# Calculated effective electron mass, formation energy and minimum direct gap for crystals of four elements

Here we look at 11 crystals of four elements. The table shows their effective electron mass, formation energy and minimum direct gap. We calculated these values with revPBE, using SIESTA.

| crystal | structure | electron mass (mₑ) | formation energy (eV/atom) | minimum direct gap (eV) |
|---|---|---|---|---|
| Ba2TiPbO6 | Fm-3m | 0.34 | -2.323 | 0.861 |
| ScInCu2O4 | P2/m | 0.62 | -1.637 | 1.198 |
| ZrSnPb2O6 | P4/mmm | 0.33 | -1.754 | 2.052 |
| HfCdSi2O7 | C2 | 0.50 | -2.515 | 3.697 |
| CdSi2GeO7 | C2 | 0.36 | -1.861 | 2.620 |
| Ga2InAsP2 | Imm2 | 0.04 | -0.332 | 0.419 |
| Ca2ZrSnO6 | P4/mmm | 0.31 | -2.479 | 2.488 |
| LaCuAsCl | R3m | 1.32 | -0.865 | 2.018 |
| AlGaIn2O6 | R3 | 0.20 | -1.768 | 1.782 |
| LaTaGe2O8 | I-4m2 | 0.42 | -2.197 | 2.799 |
| Li2ScAlO4 | P-3m1 | 0.46 | -2.540 | 3.417 |

Which crystal has the largest minimum direct gap? The answer is HfCdSi2O7, with 3.697 eV. The smallest minimum direct gap is found for Ga2InAsP2, with 0.419 eV. A pattern appears when we sort by formation energy. As the formation energy becomes higher, the minimum direct gap mostly becomes smaller. Some crystals may break the pattern. Be careful with this trend. For ZrSnPb2O6, the formation energy is -1.754 eV/atom and the minimum direct gap is 2.052 eV. For Ba2TiPbO6, the formation energy is -2.323 eV/atom and the minimum direct gap is 0.861 eV. Here the higher formation energy comes with a minimum direct gap that is larger. Here is one more case that does not follow the tendency. It concerns LaTaGe2O8 and Ca2ZrSnO6. LaTaGe2O8 has a higher formation energy than Ca2ZrSnO6 (-2.197 eV/atom and -2.479 eV/atom). But LaTaGe2O8 has a larger minimum direct gap (2.799 eV and 2.488 eV). Let us compare averages. The 3 crystals that contain indium have a mean minimum direct gap of 1.133 eV. The rest have a mean minimum direct gap of 2.494 eV.